# A computational survey of minimum direct gap, mean nearest-neighbour distance and ionisation energy in films that contain barium

The table below summarises the minimum direct gap, mean nearest-neighbour distance and ionisation energy of 12 films that contain barium. All values were obtained from PBE calculations performed in the unnamed code.

| crystal | crystal structure | film | minimum direct gap (eV) | mean nearest-neighbour distance (Å) | ionisation energy (eV) |
|---|---|---|---|---|---|
| BaF2(001) | Pnma | 8.0 Å | 6.06 | 2.58 | 6.975 |
| BaSb2O6(11-20) | P-31m | 5.4 Å | 2.49 | 2.00 | 6.227 |
| BaLi2GeS4(100) | I-42m | 10.0 Å | 2.27 | 2.41 | 6.121 |
| BaZrO3(100) | I4/mcm | 9.0 Å | 3.70 | 2.16 | 5.820 |
| Ba2YNbO6(110) | Fm-3m | 12.0 Å | 2.53 | 2.17 | 5.224 |
| BaSr2PbO4(11-20) | – | 8 Å, Pb at the surface | 2.87 | 2.33 | 3.973 |
| BaSr2MgO4(11-20) | – | 8 Å, Mg at the surface | 1.69 | 2.19 | 3.786 |
| BaS(110) | rock salt | 6.8 Å | 1.24 | 3.13 | 3.487 |
| BaSr2CaO4(11-20) | – | 8 Å, Ca at the surface | 1.98 | 2.36 | 3.398 |
| BaCaGa4P4(11-20) | P-3m1 | 7.9 Å | 0.59 | 2.46 | 3.293 |
| BaSrO2(11-20) | – | 8 Å, Ba at the surface | 1.77 | 2.40 | 2.941 |
| Ba2PdO3(100) | Immm | 3.9 Å | 0.94 | 2.21 | 1.736 |

In broad terms, the minimum direct gap tends to be larger where the ionisation energy is higher. Comparing BaLi2GeS4(100) with BaSr2PbO4(11-20) illustrates a departure from the trend. With an ionisation energy of 6.121 eV against 3.973 eV, BaLi2GeS4(100) might be expected to follow the pattern, yet its minimum direct gap of 2.27 eV is smaller than the 2.87 eV found for BaSr2PbO4(11-20). A further exception is found for BaSb2O6(11-20) and BaZrO3(100): BaSb2O6(11-20) has the higher ionisation energy of the two (6.227 eV against 5.820 eV), yet its minimum direct gap (2.49 eV) is smaller than that of BaZrO3(100) (3.70 eV). Of the crystals considered, BaF2(001) has the largest minimum direct gap, at 6.06 eV, whereas BaCaGa4P4(11-20) has the smallest, at 0.59 eV.